### Degree of spin polarisation near the Fermi level and volume per atom of crystals that contain aluminium from calculation

Calculated degree of spin polarisation near the Fermi level and volume per atom of 13 crystals that contain aluminium are collected in the table. All values were obtained with PBEsol in VASP.

| crystal | structure | degree of spin polarisation (%) | volume per atom (Å³) |
|---|---|---|---|
| TmAl3 | Cu3Au type | 88 | 18.3 |
| MnAl2FeSn2 | P-4m2 | 56 | 16.6 |
| TiAl4Ag2Mo | P4/mmm | 16 | 15.5 |
| TiTaAl3Co3 | P-4m2 | 1 | 13.2 |
| TiAlCoIr | Pmmm | 36 | 13.2 |
| Al2Co3Ir3 | P-6m2 | 47 | 12.6 |
| Al4Co2Ni | Cm | 15 | 12.1 |
| AlRuBi2O6 | Fm-3m | 18 | 11.4 |
| Al2Fe4Co | R-3m | 12 | 11.2 |
| CrAl2FeCo4 | R-3m | 94 | 11.2 |
| AlFe6Si | R-3m | 6 | 10.9 |
| Lu2TiAlO6 | Fm-3m | 50 | 10.5 |
| Ti2AlGaO6 | R3 | 100 | 9.8 |

Ordering the crystals by degree of spin polarisation near the Fermi level does not produce a recognizable trend in the volume per atom. The degree of spin polarisation near the Fermi level spans from 1 % for TiTaAl3Co3 to 100 % for Ti2AlGaO6.